### Films that contain selenium and their calculated minimum direct gap and electron affinity

The following table summarizes the minimum direct gap and electron affinity calculated for 7 films that contain selenium, where every calculation used rev-vdW-DF2 in VASP. The crystal structures used in these calculations had previously been relaxed at the PBEsol level.

```
crystal            crystal structure    film  minimum direct gap (eV)  electron affinity (eV)
Ge4Sn2Te3Se3(010)                 Cm  12.5 Å                     0.58                     4.3
ScInSe3(11-20)              P6_3/mmc   8.6 Å                     0.99                     4.4
Ge3TeSeS(010)                     Cm   7.9 Å                     0.90                     4.3
Pb2SeS(11-20)                   R-3m   4.3 Å                     1.74                     3.4
TeSe5(100)                        C2  21.1 Å                     0.58                     5.2
SnPbSeS(11-20)                   R3m   8.4 Å                     1.01                     3.8
ZnSe(110)                zinc blende  10.0 Å                     1.73                     4.1
```

The electron affinity ranges from 3.4 eV for Pb2SeS(11-20) to 5.2 eV for TeSe5(100). A smaller minimum direct gap is mostly found in crystals whose electron affinity is larger. For ScInSe3(11-20) and Ge4Sn2Te3Se3(010) the tendency does not hold. With 4.4 eV, the electron affinity of ScInSe3(11-20) is larger than the 4.3 eV of Ge4Sn2Te3Se3(010), yet its minimum direct gap, 0.99 eV, is larger than 0.58 eV. The 3 crystals that contain tellurium have a mean electron affinity of 4.6 eV, while the remaining ones average 3.9 eV.